We list below the change in volume per atom, distance to the site's neighbours and substitution energy of 6 point defects in crystals that contain lanthanum. None of these numbers is measured: all come from PBEsol calculations run in the unnamed plane-wave code.

```
crystal     crystal structure                      defect  change in volume (%)  mean distance to neighbours (Å)  substitution energy (eV)
La2O3                   P-3m1   V-doped, cell of 45 atoms                  −0.7                             2.53                      4.18
ThLaPt4Si4               Cmmm  Ga-doped, cell of 30 atoms                   0.9                             2.58                      0.39
LaAlO3                   R-3c  Er-doped, cell of 40 atoms                  −0.8                             2.64                      0.95
LaBr3                  P6_3/m  Se-doped, cell of 24 atoms                   0.2                             3.41                      2.38
La2ScInO6              P2_1/c  Sn-doped, cell of 40 atoms                   0.9                             2.16                      1.40
La3Pd4                    R-3  Ba-doped, cell of 28 atoms                   1.0                             3.27                      0.87
```

The substitution energy and the distance to the site's neighbours do not appear to be related in any clear way here. The distance to the site's neighbours is largest for Se-doped LaBr3, at 3.41 Å, and smallest for Sn-doped La2ScInO6, at 2.16 Å. If we take the 3 crystals that contain oxygen, their distance to the site's neighbours averages 2.44 Å. For the rest of the table the average is 3.09 Å.